**Overview of density of states near the Fermi level and change in volume per atom in point defects in crystals that contain niobium**

For 15 point defects in crystals that contain niobium, the table gives the density of states near the Fermi level and change in volume per atom calculated with r2SCAN+D3(BJ) in VASP.

| crystal | crystal structure | defect | DOS within 0.4 eV of the Fermi level (states/eV per atom) | change in volume (%) |
|---|---|---|---|---|
| Nb2WMoS8 | Pmm2 | 25% Bi | 0.37 | 4.17 |
| NbMo3S8 | Pmm2 | Bi-doped, cell of 24 atoms | 0.35 | 5.56 |
| NbSe2 | CdI2 type | 25% Bi | 0.40 | 10.48 |
| NbWMo2Se8 | P-6m2 | S-doped, cell of 36 atoms | 0.22 | -0.52 |
| HfNbS4 | P-3m1 | 6.25% Bi | 0.32 | 3.20 |
| NbWSe4 | P-6m2 | 25% Bi | 0.22 | 4.82 |
| NbS2 | P6_3/mmc | 25% P | 0.48 | -1.34 |
| NbW2MoSe8 | Pmm2 | Cl-doped, cell of 24 atoms | 0.29 | -2.11 |
| NbMoSe4 | P-6m2 | W-doped, cell of 24 atoms | 0.38 | -0.06 |
| NbMoSe3S | P3m1 | 16.7% Ta | 0.35 | 0.02 |
| NbTe2 | C2/m | Ta-doped, cell of 27 atoms | 0.39 | 0.06 |
| NbMoSeS3 | P3m1 | 5.56% Cl | 0.47 | -0.22 |
| NbW3SeS7 | P3m1 | 4.76% Sb | 0.34 | 1.17 |
| NbWSe2S2 | P-6m2 | F-doped, cell of 24 atoms | 0.32 | -1.35 |
| HfNbSnS6 | P3m1 | Ta-doped, cell of 36 atoms | 0.30 | -1.36 |

A mean density of states near the Fermi level of 0.29 states/eV per atom is found for the 6 crystals that contain tungsten, against 0.38 states/eV per atom for the others. Across the table, knowing the density of states near the Fermi level of a crystal says little about its change in volume per atom.